**Calculated elastic constant C11, Poisson's ratio, elastic constant C44 and elastic constant C13 for crystals of space group I4_1md**

We calculated elastic constant C11, Poisson's ratio, elastic constant C44 and elastic constant C13 for 8 crystals of space group I4_1md with r2SCAN, using the unnamed plane-wave code. The table gives the results.

| crystal | C11 (GPa) | Poisson's ratio | C44 (GPa) | C13 (GPa) |
|---|---|---|---|---|
| LaIrGe | 161 | 0.39 | 19.03 | 101.6 |
| LaAlGe | 110 | 0.22 | 59.06 | 48.9 |
| TiMoC | 434 | 0.34 | 97.63 | 112.2 |
| HfGeO4 | 430 | 0.29 | 118.37 | 157.8 |
| TiWN | 517 | 0.29 | 122.55 | 186.4 |
| WMoC | 677 | 0.25 | 162.09 | 181.1 |
| NbN | 726 | 0.20 | 220.94 | 146.4 |
| TaN | 782 | 0.20 | 248.70 | 156.8 |

- A higher elastic constant C44 generally goes with a lower Poisson's ratio in this set.
- One exception is TiWN compared with LaAlGe: its elastic constant C44 is higher (122.55 GPa against 59.06 GPa), but its Poisson's ratio is higher (0.29 against 0.22).
- The mean Poisson's ratio is 0.23 for the 3 crystals that contain nitrogen and 0.30 for the remainder.